# Longitudinal speed of sound, volume per atom and density across crystals that contain phosphorus

This table brings together 9 crystals that contain phosphorus and reports their longitudinal speed of sound, volume per atom and density, which we compute with MACE-MPA-0 in MACE. We derive the mean atomic mass from the formula rather than from the calculations.

<table>
<tr><th>crystal</th><th>longitudinal speed of sound (km/s)</th><th>volume per atom (Å³)</th><th>mean atomic mass (u)</th><th>density (g/cm³)</th></tr>
<tr><td>Pt4SbP7 (R3)</td><td>5.646</td><td>16.8</td><td>93</td><td>9.20</td></tr>
<tr><td>LaYRu4P4 (C2/m)</td><td>5.456</td><td>16.5</td><td>76</td><td>7.62</td></tr>
<tr><td>Al2Ga4As5P (P3m1)</td><td>5.295</td><td>23.2</td><td>62</td><td>4.41</td></tr>
<tr><td>SnP2 (Pa-3)</td><td>4.745</td><td>21.4</td><td>60</td><td>4.66</td></tr>
<tr><td>Ga3AsPN (Cm)</td><td>4.927</td><td>18.5</td><td>55</td><td>4.93</td></tr>
<tr><td>Ga5AsP4 (Imm2)</td><td>5.649</td><td>21.4</td><td>55</td><td>4.25</td></tr>
<tr><td>GaFe2P (P2_1)</td><td>5.645</td><td>11.6</td><td>53</td><td>7.63</td></tr>
<tr><td>Cu4GeP10 (R3m)</td><td>4.965</td><td>17.3</td><td>42</td><td>4.07</td></tr>
<tr><td>Al3AsP2O12 (C2)</td><td>4.904</td><td>14.3</td><td>23</td><td>2.65</td></tr>
</table>

Of all entries, Pt4SbP7 shows the highest density (9.20 g/cm³), while Al3AsP2O12 shows the lowest (2.65 g/cm³). On the whole, the density grows with the mean atomic mass: where the mean atomic mass is higher, the density is mostly higher too. One exception involves Al2Ga4As5P and GaFe2P. Although Al2Ga4As5P has the higher mean atomic mass, with 62 u against 53 u, its density of 4.41 g/cm³ is lower than that of GaFe2P, 7.63 g/cm³. The lower density of Al2Ga4As5P compared with GaFe2P comes from a larger volume per atom: 23.2 Å³, against 11.6 Å³. This outweighs the heavier atoms of Al2Ga4As5P. Averaged over the 4 crystals that contain arsenic, the density comes to 4.06 g/cm³, compared with 6.64 g/cm³ for the rest.